We calculated the minimum direct gaps of 16 crystals that contain lead with PBE, using GPAW. The table collects the results. All structures were first relaxed with r2SCAN. The calculations here then started from them. The mean atomic mass is not a calculated result. It follows from the formula.

```
crystal     structure  minimum direct gap (eV)  mean atomic mass (u)
Pb2OF2           Cmmm                      1.6                    94
ZnPbO2           P4mm                      2.1                    76
Pb2CBr2O3      P4/mbm                      2.7                    79
SrTi2PbO6       Fm-3m                      2.0                    49
SnPbCl2F2        P4mm                      3.1                    72
PbHCl          P4/nmm                      2.3                    81
HgPb3S4          P3m1                      1.0                   119
CdPbTe2          P3m1                      1.3                   144
SnPbI2F2         P4mm                      1.8                   103
CdPbSe2          P3m1                      1.5                   119
Pb2SeS         P4/nmm                      0.3                   131
Pb2TeS           R-3m                      0.6                   144
SnPbBr2F2        P4mm                      2.3                    87
PbS            P6_3mc                      1.1                   120
BaSrHfPbO6      F-43m                      2.5                    71
ZrAl2PbO6      P4/mmm                      2.7                    45
```

Crystals with a larger minimum direct gap mostly have a lower mean atomic mass. Compare Pb2CBr2O3 and SrTi2PbO6. The minimum direct gap of Pb2CBr2O3 is larger, 2.7 eV against 2.0 eV, but its mean atomic mass is higher: 79 u against 49 u. CdPbTe2 and HgPb3S4 also break the tendency. CdPbTe2 has the larger minimum direct gap of the two, 1.3 eV against 1.0 eV, while its mean atomic mass of 144 u is higher than the 119 u of HgPb3S4. Averaged over the 4 crystals that contain sulfur, the minimum direct gap is 0.8 eV. Over the remaining ones it is 2.2 eV.